**Point defects in crystals that contain selenium: computed maximum shift of a host atom, defect formation energy and gap between filled and empty levels**

The table lists 8 point defects in crystals that contain selenium. For each, it gives the maximum shift of a host atom, defect formation energy and gap between filled and empty levels. The values were calculated with r2SCAN in VASP.

```
crystal      crystal structure                                                       defect  max. shift of a host atom (Å)  defect formation energy (eV)  gap between filled and empty levels (eV)
GeSnTeSe                   R3m                          Te-on-Se antisite, cell of 28 atoms                           0.13                         0.369                                      0.56
Ga2BiSe4                P4/nnc                            Ga interstitial, cell of 29 atoms                           0.05                         1.334                                      0.00
ZnCd3Te3Se                 R3m                          Cd-on-Zn antisite, cell of 32 atoms                           0.17                        −0.042                                      0.86
SrGa2Se4                  Cccm                            Ar interstitial, cell of 29 atoms                           0.09                         0.639                                      2.27
Ga2Se3                      Cc                            Ga interstitial, cell of 31 atoms                           1.03                         3.983                                      0.00
ZnBeSe2                    R3m                                 Zn vacancy, cell of 27 atoms                           0.20                         3.480                                      0.00
BiSbSe3                      –                          Bi vacancy, sheet, cell of 34 atoms                           0.29                         2.815                                      0.00
ZnCd5Te3Se3                 Cm  Se-on-Te antisite (next to 3 Cd and 1 Zn), cell of 36 atoms                           0.15                        −0.450                                      0.87
```

We saw a tendency in the table. Where the gap between filled and empty levels was larger, the defect formation energy was mostly lower. Compare the Ar interstitial in SrGa2Se4 with the Cd-on-Zn antisite in ZnCd3Te3Se. The gap between filled and empty levels of the Ar interstitial in SrGa2Se4 was 2.27 eV, that of the Cd-on-Zn antisite in ZnCd3Te3Se was 0.86 eV. The defect formation energy came to 0.639 eV and −0.042 eV. So the defect formation energy of the Ar interstitial in SrGa2Se4 was higher, against the tendency.

All defects were neutral. Atoms were exchanged with the pure elements to get the energies.